## Calculated formation energy, mean nearest-neighbour distance and density for crystals that contain ruthenium

The table lists 16 crystals that contain ruthenium with their formation energy, mean nearest-neighbour distance and density. We calculated these values with r2SCAN+SOC, using the unnamed code.

| crystal | structure | formation energy (eV/atom) | mean nearest-neighbour distance (Å) | density (g/cm³) |
|---|---|---|---|---|
| IrRuWMo | Pmmm | −0.131 | 2.7447 | 16.154 |
| InRu2W | Heusler | 0.097 | 2.7205 | 13.414 |
| Ta2RuCN2 | Pm | −0.343 | 2.0216 | 12.150 |
| IrRuSiGe | P4mm | −0.258 | 2.5403 | 12.123 |
| TiAgRuW | P4mm | 0.041 | 2.6716 | 11.510 |
| ThLaRu6B4 | P6/mmm | −0.500 | 2.3503 | 10.441 |
| InRuPb | Imma | 0.171 | 2.7983 | 10.426 |
| In3Ru2Pb | Pmna | 0.006 | 2.7610 | 9.659 |
| In3Ru2Pb | Pmma | 0.007 | 2.7613 | 9.643 |
| In2Ru | P4/mmm | −0.171 | 2.7388 | 8.699 |
| Ga2Ru | P4/mmm | −0.348 | 2.5357 | 7.964 |
| ScGa2Ru | Heusler | −0.568 | 2.7074 | 7.758 |
| V7Ru | Im-3m | −0.185 | 2.5770 | 7.210 |
| Al2Ru | Fddd | −0.770 | 2.5699 | 6.244 |
| Ti2AlRu | P3m1 | −0.273 | 2.6358 | 5.903 |
| TiAl2Ru | F-43m | −0.636 | 2.6489 | 5.887 |

The mean nearest-neighbour distance spans from 2.0216 Å for Ta2RuCN2 to 2.7983 Å for InRuPb. We observe a positive trend between the formation energy and the mean nearest-neighbour distance. Exceptions may occur. IrRuSiGe and ScGa2Ru run against this trend. IrRuSiGe has the higher formation energy (−0.258 eV/atom against −0.568 eV/atom). Yet its mean nearest-neighbour distance is smaller (2.5403 Å against 2.7074 Å). Calculations of this kind do not establish that each crystal can be made. Some of these crystals exist only on paper.